Calculated band gaps of crystals that contain sulfur

The following table holds calculated values. It gives the band gaps for 10 crystals that contain sulfur. The calculations used GLLB-SC in GPAW. The geometries come from an earlier relaxation with LDA, a separate method. Mean atomic mass comes directly from the formula. The calculations do not produce it.

| crystal | structure | mean atomic mass (u) | band gap (eV) |
|---|---|---|---|
| HgPbS2 | R3m | 118 | 1.59 |
| FeS2 | Pa-3 | 40 | 1.31 |
| PbS | rock salt | 120 | 0.77 |
| Ge5Te4S | Cm | 91 | 0.65 |
| Zn3CdSe3S | R3m | 72 | 2.38 |
| K2S | P6_3/mmc | 37 | 5.79 |
| ZnAg2GeS4 | I-4 | 60 | 2.04 |
| Mg3SeS2 | P-3m1 | 36 | 4.24 |
| AgGaS2 | I-42d | 60 | 2.17 |
| Ag3SbS3 | R3c | 77 | 0.92 |

The largest band gap belongs to K2S. The smallest band gap belongs to Ge5Te4S. Where the mean atomic mass is higher, the band gap is usually smaller. Zn3CdSe3S and FeS2 form an exception. Zn3CdSe3S has the higher mean atomic mass of the two, with 72 u against 40 u. Its band gap, however, is larger, with 2.38 eV against 1.31 eV. Likewise, HgPbS2 has a higher mean atomic mass than Ag3SbS3, with 118 u against 77 u. Despite this, the band gap of HgPbS2 is larger than that of Ag3SbS3, with 1.59 eV against 0.92 eV.